Using SIESTA with PBEsol, the lattice parameter a and formation energy were calculated for each of 9 crystals of space group R3 that contain copper, and the table records the results.

```
crystal      a (Å)  formation energy (eV/atom)
Hf2InCuO6   5.4170                       -2.61
InCuSi2O6   4.8307                       -2.13
GaCuSi2O6   4.7840                       -2.07
GaCuSiSnO6  5.1419                       -1.74
InCuGe2O6   5.1051                       -1.51
InCuSn2O6   5.4702                       -1.47
GaCuSn2O6   5.3725                       -1.40
ZnCuPb2O6   5.4531                       -0.89
Al4NiCu3    6.6510                       -0.28
```

Of all entries, Al4NiCu3 had the largest lattice parameter a (6.6510 Å) and GaCuSi2O6 the smallest lattice parameter a (4.7840 Å). When the crystals were compared by lattice parameter a and by formation energy, a larger lattice parameter a was mostly matched by a higher formation energy. One exception was Hf2InCuO6. Its lattice parameter a of 5.4170 Å was larger than the 5.1051 Å of InCuGe2O6, but its formation energy of -2.61 eV/atom was lower than the -1.51 eV/atom of InCuGe2O6. We split the table into the 3 crystals that contain silicon and the others. The mean lattice parameter a was 4.9189 Å for the first group and 5.5781 Å for the second.